The table below lists the surface energy, electron affinity and minimum direct gap of 12 films with (100) faces, all calculated with PBEsol in VASP.

| crystal | crystal structure | film | surface energy (J/m²) | electron affinity (eV) | minimum direct gap (eV) |
|---|---|---|---|---|---|
| CdO(100) | P4_2/mnm | 12.2 Å | 0.558 | 5.4 | 0.234 |
| Al5Sb3As2(100) | I-4m2 | 8.5 Å | 0.657 | 4.3 | 0.963 |
| Al2InSbAs2(100) | Imm2 | 8.4 Å | 0.600 | 4.1 | 1.108 |
| Sn2SeS(100) | Pmn2_1 | 4.1 Å | 0.297 | 4.1 | 0.999 |
| Ga3In2As4P(100) | I-4m2 | 8.2 Å | 0.640 | 4.0 | 1.029 |
| Sr2LiReO6(100) | I4/m | 5.5 Å | 1.012 | 4.0 | 1.232 |
| Sr2MgWO6(100) | I4/m | 11.1 Å | 1.401 | 3.6 | 1.880 |
| NaZnP(100) | P4/nmm | 6.0 Å | 0.652 | 3.4 | 0.464 |
| Li3PS4(100) | I-42m | 5.5 Å | 0.480 | 3.0 | 2.686 |
| MgH2(100) | rutile | 6.7 Å | 0.660 | 2.9 | 3.261 |
| Ca4P2O(100) | I4/mmm | 11.1 Å | 0.975 | 2.7 | 0.191 |
| K2PtH4(100) | I4/mmm | 14.2 Å | 0.252 | 2.5 | 2.543 |

Of all the crystals in the table, Sr2MgWO6(100) has the highest surface energy, at 1.401 J/m², and K2PtH4(100) has the lowest, at 0.252 J/m². The electron affinity does not appear to follow the surface energy in any clear way for this set of crystals. If we separate the 4 crystals that contain oxygen from the rest, the mean surface energy comes to 0.987 J/m² for that group and 0.530 J/m² for the others.